# Computed lattice parameter c and mean nearest-neighbour distance of some crystals of space group P4_2/mbc

Calculations with PBEsol in VASP 6.6.1 give the lattice parameter c and mean nearest-neighbour distance of the 6 crystals of space group P4_2/mbc collected in the table.

```
crystal  c (Å)  mean nearest-neighbour distance (Å)
CuAs2O4  5.570                               1.8283
NiAs2O4  5.660                               1.8308
MnAs2O4  5.766                               1.8429
Sn3O4    6.262                               2.0947
Sn2PbO4  6.522                               2.1646
Pb3O4    6.674                               2.1925
```

The largest mean nearest-neighbour distance in the table belongs to Pb3O4, at 2.1925 Å, and the smallest to CuAs2O4, at 1.8283 Å. Every crystal holds the same place in the ranking by mean nearest-neighbour distance as in the ranking by lattice parameter c.